Calculated density of states near the Fermi level and mean nearest-neighbour distance for films that contain ruthenium

The data set contains 9 films that contain ruthenium. For each, the density of states near the Fermi level and mean nearest-neighbour distance were calculated with r2SCAN+rVV10, using the unnamed plane-wave code.

```
crystal           crystal structure                     film  DOS within 0.2 eV of the Fermi level (states/eV per atom)  mean nearest-neighbour distance (Å)
PdRu3(111)               Cu3Au type                   17.5 Å                                                      1.180                                 2.63
ThRu2Ge2(100)                I4/mmm                    8.5 Å                                                      0.647                                 2.55
ZrRuP(001)                     Pnma                   10.9 Å                                                      0.683                                 2.48
Al6CoNi3Ru2(010)               Cmmm                    6.2 Å                                                      0.502                                 2.45
NiRuSi4(101)                 P4/mmm                    6.4 Å                                                      0.369                                 2.30
RuWN(100)                    P4/nmm                    7.0 Å                                                      0.613                                 2.18
Ru3W3Se2O10(100)                  –  10 Å, Se at the surface                                                      0.273                                 1.99
Ru3W3S2O10(100)                   –   10 Å, S at the surface                                                      0.223                                 1.97
RuWO4(100)                        –   10 Å, O at the surface                                                      0.589                                 1.92
```

As a tendency, the density of states near the Fermi level is higher for crystals whose mean nearest-neighbour distance is larger. Al6CoNi3Ru2(010) and RuWN(100) run against the tendency: with a mean nearest-neighbour distance of 2.45 Å against 2.18 Å, Al6CoNi3Ru2(010) has the larger mean nearest-neighbour distance, whereas its density of states near the Fermi level, 0.502 states/eV per atom against 0.613 states/eV per atom, is lower. The density of states near the Fermi level ranges from 0.223 states/eV per atom for Ru3W3S2O10(100) to 1.180 states/eV per atom for PdRu3(111). Averaged over the 3 crystals that contain oxygen, the density of states near the Fermi level is 0.362 states/eV per atom, while the remaining crystals average 0.666 states/eV per atom.